**A survey of crystals of two elements by calculated densities**

The table below collects the calculated densities of 18 crystals of two elements, obtained with PBEsol in the unnamed code. The mean atomic mass in the table is not a result of the calculations but follows from the formula.

```
crystal            mean atomic mass (u)  density (g/cm³)
LiSc (P4mm)                        25.9              2.0
Li2Ga (Cmcm)                       27.9              3.1
TiAl (R-3m)                        37.4              3.8
CrAl (P4/nmm)                      39.5              5.1
NbAl2 (P6/mmm)                     49.0              5.1
Mn3Ga (Fm-3m)                      58.6              8.4
LaH (NiAs type)                    70.0              6.7
PtN2 (Pa-3)                        74.4             13.4
YGe (Cmcm)                         80.8              6.1
HfS2 (Fd-3m)                       80.9              6.1
RuAs2 (Pnnm)                       83.6              8.4
Ti2W (Cmcm)                        93.2              9.6
Cu2Pt (CdI2 type)                 107.4             13.9
In3Pd (P6_3/mmc)                  112.7              7.6
Ag2Te (P2_1/c)                    114.4              8.7
Ag8Au (I4/mmm)                    117.8             11.7
BaIn2 (Imma)                      122.3              6.5
GePb (I-4m2)                      139.9              9.3
```

Broadly, the mean atomic mass and the density move in the same direction: the higher the one, the higher the other, with some exceptions. For BaIn2, the mean atomic mass of 122.3 u exceeds the 74.4 u of PtN2, yet its density is lower, 6.5 g/cm³ against 13.4 g/cm³, contrary to the trend. Density is mean atomic mass over volume per atom, so BaIn2, whose atoms occupy 31.15 Å³ against 9.21 Å³, is less dense than PtN2 even though its atoms are heavier. The density ranges from 2.0 g/cm³ for LiSc to 13.9 g/cm³ for Cu2Pt.